### Crystals of space group P3m1 that contain oxygen and their calculated lattice parameter a and formation energy

Calculations with vdW-DF-C09 in SIESTA give the lattice parameter a and formation energy for the 6 crystals of space group P3m1 that contain oxygen in the table below.

```
crystal  a (Å)  formation energy (eV/atom)
ZnSnO2    3.32                       -1.27
MgZn2O3   3.24                       -2.02
MgZn5O6   3.25                       -1.85
ZnCdO2    3.40                       -1.32
Zn5CuO6   3.23                       -1.45
Zn2CdO3   3.31                       -1.43
```

On the whole, the formation energy is higher where the lattice parameter a is larger, although this is a tendency and not a strict rule. MgZn2O3 and Zn5CuO6 go against the tendency. Although the lattice parameter a of MgZn2O3 is larger (3.24 Å versus 3.23 Å), its formation energy is lower than that of Zn5CuO6 (-2.02 eV/atom versus -1.45 eV/atom). The formation energy ranges from -2.02 eV/atom for MgZn2O3 up to -1.27 eV/atom for ZnSnO2.